The following table gives Fermi velocity and density of states near the Fermi level for 10 crystals that contain copper. Each value is a calculated one. The method is r2SCAN, and the program is VASP. These calculations start from structures relaxed beforehand with PBEsol.

```
crystal            mean Fermi velocity (×10⁵ m/s)  DOS within 0.2 eV of the Fermi level (states/eV per atom)
Al2CuRh (P4/mmm)                             7.69                                                       0.27
CuPt3 (P-6m2)                                4.94                                                       0.96
CuO (wurtzite)                               2.46                                                       1.08
In2CoCu (Heusler)                            5.71                                                       0.56
MnCu3 (Pmmm)                                 6.25                                                       0.41
CuRh2Sn (Heusler)                            5.53                                                       0.37
Cu2Pt (Immm)                                 6.95                                                       0.38
GaCuSe2 (P4/mmm)                             7.56                                                       0.38
CuAgAuSn (P3m1)                              9.68                                                       0.36
CoCuPt (P3m1)                                4.12                                                       0.80
```

CuO has the highest density of states near the Fermi level in the table, 1.08 states/eV per atom. Al2CuRh has the lowest, 0.27 states/eV per atom. In most cases, a higher Fermi velocity comes with a lower density of states near the Fermi level. MnCu3 and CuRh2Sn break the pattern. The Fermi velocity is 6.25 ×10⁵ m/s for MnCu3 and 5.53 ×10⁵ m/s for CuRh2Sn. The density of states near the Fermi level is 0.41 states/eV per atom for MnCu3 and 0.37 states/eV per atom for CuRh2Sn, so that of MnCu3 is higher.